Crystals of three elements: density and mean nearest-neighbour distance

We calculated density and mean nearest-neighbour distance for 13 crystals of three elements with PBE, running VASP 6.6.1. The values follow. Unlike the other columns, mean atomic mass is taken from the formula, not calculated.

```
crystal           density (g/cm³)  mean nearest-neighbour distance (Å)  mean atomic mass (u)
HfTaSi (Amm2)              12.205                                 2.77                 129.2
HfPt3Si4 (Pm)              11.156                                 2.49                 109.5
ZrHf3Si4 (Pm)               8.868                                 2.60                  92.4
Ti2CuPt (P4/mmm)            9.629                                 2.70                  88.6
LuTiSi (P4/nmm)             7.102                                 2.77                  83.6
Hf5N5O2 (C2/m)             11.774                                 2.17                  82.9
Hf3TiN4 (Pm-3m)            11.813                                 2.24                  79.9
Sr2SeO (R-3m)               4.709                                 2.81                  67.6
Sr2Ta2O7 (Fd-3m)            6.966                                 2.10                  59.0
Ga4InN5 (Imm2)              6.139                                 1.99                  46.4
SrZrO3 (Imma)               5.302                                 2.19                  45.4
Sc5InN6 (R32)               4.238                                 2.16                  35.3
SrMgB8 (Pmn2_1)             3.316                                 1.90                  19.8
```

Broadly, density rises with mean atomic mass. ZrHf3Si4 and Hf3TiN4 go against this tendency. The mean atomic mass of ZrHf3Si4 is 92.4 u and that of Hf3TiN4 is 79.9 u, but the density of ZrHf3Si4, 8.868 g/cm³, is lower than that of Hf3TiN4, 11.813 g/cm³. The lower density of ZrHf3Si4 compared with Hf3TiN4, despite heavier atoms, comes from a larger volume per atom: 17.3 Å³ against 11.2 Å³.